### Band gaps across crystals that contain palladium

Calculated band gaps for 6 crystals that contain palladium. Method: HSEsol. Code: VASP. Structures were relaxed beforehand with a different method, rev-vdW-DF2. The mean atomic mass column comes from the formula, not from the calculations.

```
crystal       structure  band gap (eV)  mean atomic mass (u)
Pd2TeSe3           P2_1            0.0                  96.2
PdTe2         CdI2 type            0.0                 120.5
PdSeS            Pca2_1            0.7                  72.5
PdPtSe4          P2_1/c            0.8                 102.9
Pd2Pt2TeSe6S         P1            0.9                 103.0
PdPtSe3S           P2_1            1.0                  95.1
```

In this table, mean atomic mass does not track band gap in any visible way.